## Point defects in crystals that contain sulfur: distance to the site's neighbours, density of states near the Fermi level and change in volume per atom

The table lists the distance to the site's neighbours, density of states near the Fermi level and change in volume per atom of 7 point defects in crystals that contain sulfur, which we calculate with PBEsol in VASP 6.6.1.

\begin{tabular}{lrrrrr}
\hline
crystal & crystal structure & defect & mean distance to neighbours (Å) & DOS within 0.4 eV of the Fermi level (states/eV per atom) & change in volume (\%) \\
\hline
Hg2TeS & R3m & Cu-doped, cell of 28 atoms & 2.4455 & 0.16 & -3.0 \\
Zr2CS & P6\_3/mmc & 25\% Hf & 2.2714 & 0.22 & -1.0 \\
RbCu4S3 & P4/mmm & P-doped, cell of 32 atoms & 2.3227 & 0.41 & 0.0 \\
YS & rock salt & Cl-doped, cell of 32 atoms & 2.8457 & 0.46 & 0.2 \\
Co2CuS4 & spinel & Ag-doped, cell of 28 atoms & 2.3611 & 0.46 & 2.2 \\
ScVSi2S2 & P4mm & In-doped, cell of 24 atoms & 2.6978 & 0.47 & 3.3 \\
ScS & rock salt & Te-doped, cell of 32 atoms & 2.7900 & 0.53 & 2.8 \\
\hline
\end{tabular}

- Crystals with a larger change in volume per atom mostly have a higher density of states near the Fermi level as well.
- An exception is In-doped ScVSi2S2, whose change in volume per atom of 3.3 % is larger than that of Te-doped ScS (2.8 %), while its density of states near the Fermi level, 0.47 states/eV per atom, is lower than that of Te-doped ScS, 0.53 states/eV per atom.
- The table places In-doped ScVSi2S2 at the top in change in volume per atom, with 3.3 %, and Cu-doped Hg2TeS at the bottom, with -3.0 %.